## Films that contain indium, computed work function, band gap and surface energy

The table lists work function, band gap and surface energy for 9 films that contain indium, calculated with LDA in GPAW 26.7.0.

```
crystal	crystal structure	film	work function (eV)	band gap (eV)	surface energy (J/m²)
Sc2InN3(100)	C2/m	4.7 Å	4.6	0.00	2.67
Sc2AlIn3N6(010)	C2/m	4.8 Å	3.9	0.00	2.29
InAlN2(11-20)	R-3m	9.2 Å	4.8	0.00	2.14
ScInN2(110)	P4/mmm	6.8 Å	4.1	0.00	1.21
InMo3Se3(0001)	P6_3/m	11.1 Å	4.7	0.00	1.13
LuIn3(111)	Cu3Au type	5.2 Å	3.9	0.00	0.97
InCdAg(110)	Fmmm	7.0 Å	4.5	0.00	0.86
InAg2(11-20)	R3m	9.1 Å	4.4	0.00	0.83
Ga2InAs3(010)	Imm2	6.1 Å	5.2	0.00	0.79
```

- Sc2InN3(100) has the highest surface energy, 2.67 J/m². Ga2InAs3(010) has the lowest, 0.79 J/m².
- The table gives no clear connection between work function and surface energy.
- Mean surface energy: 2.08 J/m² for the 4 crystals that contain nitrogen, 0.92 J/m² for the rest.